The table lists 9 scandium vacancies in crystals that contain nitrogen with their maximum shift of a host atom and outward shift of the neighbours. We calculated these values with SevenNet-0, using SevenNet 0.13.0.

```
crystal    crystal structure                                                                 defect  max. shift of a host atom (Å)  mean outward shift of neighbours (Å)
ScAlN2                  Pmmm  Sc vacancy, +1.6% biaxial strain in the (100) plane, cell of 63 atoms                          0.660                                  0.05
ScTaN2              P6_3/mmc                                           Sc vacancy, cell of 31 atoms                          0.072                                  0.07
Sc4GaInN6               C2/m                             Sc vacancy (site 2 of 2), cell of 23 atoms                          0.455                                  0.11
Sc3Al2N5                C2/m                             Sc vacancy (site 2 of 2), cell of 29 atoms                          0.251                                  0.12
YSc2Al2N5                R3m                             Sc vacancy (site 2 of 2), cell of 39 atoms                          0.158                                  0.13
Sc3InN4                 R-3m                             Sc vacancy (site 2 of 2), cell of 31 atoms                          0.133                                  0.13
Sc4InN5                 R-3m                             Sc vacancy (site 1 of 2), cell of 29 atoms                          0.171                                  0.17
ScInN2                  R-3m                                           Sc vacancy, cell of 27 atoms                          0.180                                  0.17
ScGaN2                  P3m1                                           Sc vacancy, cell of 35 atoms                          0.530                                  0.21
```

In this set, the maximum shift of a host atom does not follow the outward shift of the neighbours in any clear way. Among these crystals, the outward shift of the neighbours is largest for the Sc vacancy in ScGaN2 (0.21 Å). It is smallest for the Sc vacancy in ScAlN2 (0.05 Å).